**Computed density of states near the Fermi level and volume per atom across crystals that contain arsenic**

Below are 12 crystals that contain arsenic. For each, the table gives density of states near the Fermi level and volume per atom, calculated with LDA in CP2K.

| crystal | structure | DOS within 0.2 eV of the Fermi level (states/eV per atom) | volume per atom (Å³) |
|---|---|---|---|
| CoNiAsI | P3m1 | 0.862 | 19.33 |
| VCrAs2 | Pmc2_1 | 0.777 | 13.83 |
| MnAs | P6_3/mmc | 0.812 | 18.66 |
| B2AsN | Cm | 0.179 | 10.39 |
| GaB2AsN4 | Pm | 0.031 | 8.63 |
| CaFe2AsP | I4mm | 0.446 | 14.42 |
| Al2In2As3N | Amm2 | 0.128 | 21.11 |
| Mo2AsP | P-6m2 | 0.417 | 14.72 |
| InBSbAs | Pmm2 | 0.460 | 22.12 |
| Ga4Sb3As | P3m1 | 0.036 | 26.38 |
| GaIn3AsN3 | Pm | 0.116 | 16.71 |
| Ga3In2As2N3 | R3m | 0.181 | 16.31 |

Knowing the density of states near the Fermi level of a crystal here does not help predict its volume per atom. Of the crystals listed, 4 contain gallium. On average their density of states near the Fermi level is 0.091 states/eV per atom, against 0.510 states/eV per atom for the rest.